### Crystals of space group P4/nmm: density, formation energy and minimum optical phonon frequency

Using PET-OMAD-S in UPET 0.3.1, we calculated the density, formation energy and minimum optical phonon frequency of 16 crystals of space group P4/nmm, and the results are listed below.

<table>
<tr><th>crystal</th><th>density (g/cm³)</th><th>formation energy (eV/atom)</th><th>min. optical phonon at Γ (cm⁻¹)</th></tr>
<tr><td>CaMgSi</td><td>2.3</td><td>-0.44</td><td>141.0</td></tr>
<tr><td>NaGaSi</td><td>3.2</td><td>-0.04</td><td>88.5</td></tr>
<tr><td>LiBe2Ge2</td><td>4.0</td><td>-0.03</td><td>70.2</td></tr>
<tr><td>CaZn2Si2</td><td>4.3</td><td>-0.31</td><td>-55.8</td></tr>
<tr><td>CsLiSe</td><td>4.3</td><td>-1.22</td><td>60.0</td></tr>
<tr><td>LiBe2GeSn</td><td>4.5</td><td>0.06</td><td>59.3</td></tr>
<tr><td>BaGa2</td><td>5.7</td><td>-0.46</td><td>64.1</td></tr>
<tr><td>ZrSiSe</td><td>6.1</td><td>-1.19</td><td>109.1</td></tr>
<tr><td>ScInN2</td><td>6.6</td><td>-0.94</td><td>112.0</td></tr>
<tr><td>TiCu</td><td>6.7</td><td>-0.16</td><td>176.2</td></tr>
<tr><td>HfAgSi2</td><td>8.8</td><td>-0.39</td><td>75.2</td></tr>
<tr><td>VRuN</td><td>9.0</td><td>-0.72</td><td>83.2</td></tr>
<tr><td>TaAlN</td><td>9.5</td><td>-0.72</td><td>76.3</td></tr>
<tr><td>HfGeSe</td><td>10.0</td><td>-1.03</td><td>86.3</td></tr>
<tr><td>LaAgPb2</td><td>10.3</td><td>-0.38</td><td>25.1</td></tr>
<tr><td>TaVGe</td><td>11.3</td><td>-0.43</td><td>69.8</td></tr>
</table>

No clear pattern connects minimum optical phonon frequency with formation energy across the table. Of all entries, TiCu has the highest minimum optical phonon frequency at 176.2 cm⁻¹, and CaZn2Si2 has the lowest minimum optical phonon frequency at -55.8 cm⁻¹. Despite nearly matching minimum optical phonon frequency (60.0 cm⁻¹ for CsLiSe, 59.3 cm⁻¹ for LiBe2GeSn), the two differ clearly in formation energy, with -1.22 eV/atom and 0.06 eV/atom. In the phonon table, a negative frequency stands for an imaginary one. It means the structure is not stable in this form.